Crystals of space group C2/m that contain oxygen: mean nearest-neighbour distance and net spin moment per atom

Here you will find 9 crystals of space group C2/m that contain oxygen, each with its mean nearest-neighbour distance and net spin moment per atom. None of these values are measured. They come from PBE calculations run in CP2K.

| crystal | mean nearest-neighbour distance (Å) | net moment per atom (μB) |
|---|---|---|
| MnH4Cl2O2 | 1.3984 | 0.6 |
| VO2 | 1.8162 | 0.3 |
| VIr3O8 | 1.9485 | 0.0 |
| Ca2Mn3O8 | 1.9627 | 0.7 |
| NaNiO2 | 2.0281 | 0.2 |
| NaMnO2 | 2.0552 | 1.0 |
| Sr2TaRuO6 | 2.1165 | 0.1 |
| Sr2NbRuO6 | 2.1305 | 0.1 |
| Na2CrInO4 | 2.1554 | 0.4 |

Na2CrInO4 has the largest mean nearest-neighbour distance in the table, at 2.1554 Å. The smallest mean nearest-neighbour distance belongs to MnH4Cl2O2, at 1.3984 Å. The net spin moment per atom and the mean nearest-neighbour distance do not follow each other in any clear way here.